# Calculated defect formation energy, outward shift of the neighbours, maximum atomic spin moment and gap between filled and empty levels for point defects in crystals that contain zirconium

For 6 point defects in crystals that contain zirconium, the defect formation energy, outward shift of the neighbours, maximum atomic spin moment and gap between filled and empty levels were calculated at the PBEsol level using the unnamed plane-wave code. The results are collected in the following table.

| crystal | crystal structure | defect | defect formation energy (eV) | mean outward shift of neighbours (Å) | max. spin moment of an atom (μB) | gap between filled and empty levels (eV) |
|---|---|---|---|---|---|---|
| K2ZrSb2S6 | P-3 | S-on-Sb antisite, cell of 33 atoms | 2.3 | −0.028 | 0.17 | 0.3 |
| ZrO2 | P4_2/nmc | Zr vacancy, cell of 23 atoms | 6.1 | 0.103 | 0.63 | 0.2 |
| ZrHfO4 | P-4m2 | Zr vacancy, cell of 23 atoms | 16.5 | 0.060 | 0.61 | 0.1 |
| ZrHf3O8 | P-4m2 | Hf vacancy (site 2 of 2), cell of 47 atoms | 16.6 | 0.098 | 0.58 | 0.1 |
| ZrVF6 | Fm-3m | Zr-on-V antisite, cell of 32 atoms | 0.0 | 0.026 | 2.05 | 0.0 |
| ZrTi3O8 | Pmm2 | O vacancy (site 5 of 6), cell of 47 atoms | 5.6 | 0.084 | 0.36 | 0.0 |

In general, the larger the outward shift of the neighbours, the higher the defect formation energy, although the trend is not strict. Compare the Zr vacancy in ZrO2 and the Zr vacancy in ZrHfO4: the outward shift of the neighbours is 0.103 Å for the Zr vacancy in ZrO2 and 0.060 Å for the Zr vacancy in ZrHfO4, so the Zr vacancy in ZrO2 has the larger outward shift of the neighbours. Its defect formation energy, however, is lower: 6.1 eV against 16.5 eV. Of all entries, the Zr vacancy in ZrO2 has the largest outward shift of the neighbours (0.103 Å) and the S-on-Sb antisite in K2ZrSb2S6 the smallest (−0.028 Å). The defects carry no charge. Atoms added or removed are exchanged with the pure elements.